## Young's modulus and effective electron mass for a set of crystals of three elements

The Young's modulus and effective electron mass given below were computed for 7 crystals of three elements at the PBE level, with VASP used for all runs.

| crystal | structure | Young's modulus (GPa) | electron mass (mₑ) |
|---|---|---|---|
| AlGaO3 | C2/m | 211 | 0.306 |
| LiBiO3 | R-3c | 155 | 0.538 |
| TiCd2O4 | Pbam | 125 | 0.273 |
| MgPdO2 | Pmna | 97 | 0.448 |
| Zn4TeS3 | Cm | 73 | 0.148 |
| Na2PtC2 | P-3m1 | 62 | 0.141 |
| La2CdS4 | spinel | 49 | 0.255 |

In terms of Young's modulus, AlGaO3 comes out on top with 211 GPa, and La2CdS4 at the bottom with 49 GPa. A larger effective electron mass mostly goes together with a higher Young's modulus in this table. A counterexample is given by LiBiO3 and AlGaO3. Although LiBiO3 has the larger effective electron mass (0.538 mₑ against 0.306 mₑ), a lower Young's modulus is obtained for it (155 GPa against 211 GPa). Averaged over the 4 crystals that contain oxygen, the Young's modulus comes to 147 GPa, while the other crystals give a mean of 61 GPa.